**Computed formation energy and minimum direct gap of crystals that contain aluminium**

Listed are 12 crystals that contain aluminium with their formation energy and minimum direct gap, as calculated in VASP with PBEsol.

| crystal | structure | formation energy (eV/atom) | minimum direct gap (eV) |
|---|---|---|---|
| AlCdSbS4 | I-4 | -0.5144 | 1.462 |
| AlGa2As2P | C2 | -0.3826 | 1.224 |
| CdAl2O4 | Imma | -2.3542 | 2.055 |
| AlNO4 | P3_121 | -1.1174 | 5.671 |
| GaAl3As4 | Pmm2 | -0.1223 | 1.337 |
| YAlGa2N4 | P3m1 | -0.9350 | 2.042 |
| Al5In3Sb8 | P3m1 | -0.0724 | 0.294 |
| AlInCdTe2S2 | C2 | -0.5515 | 1.098 |
| LaAlO3 | R3 | -3.0886 | 4.170 |
| Al5InSb6 | Pmm2 | -0.0997 | 1.025 |
| GaAl3N4 | Pm | -1.2926 | 3.449 |
| YSc2AlO6 | R-3 | -3.4027 | 4.549 |

Of the crystals listed, AlNO4 had the largest minimum direct gap, 5.671 eV, and Al5In3Sb8 the smallest minimum direct gap, 0.294 eV. A tendency showed between formation energy and minimum direct gap: as one rose, the other mostly fell. The comparison of AlNO4 with CdAl2O4 ran the other way. With -1.1174 eV/atom against -2.3542 eV/atom, AlNO4 had the higher formation energy, yet its minimum direct gap of 5.671 eV was larger than the 2.055 eV of CdAl2O4. GaAl3As4 and AlInCdTe2S2 were a further exception: GaAl3As4 had the higher formation energy (-0.1223 eV/atom against -0.5515 eV/atom), yet its minimum direct gap was larger than that of AlInCdTe2S2 (1.337 eV against 1.098 eV). Crystals that contain oxygen, 4 in all, averaged 4.111 eV in minimum direct gap, against 1.491 eV for the remaining ones.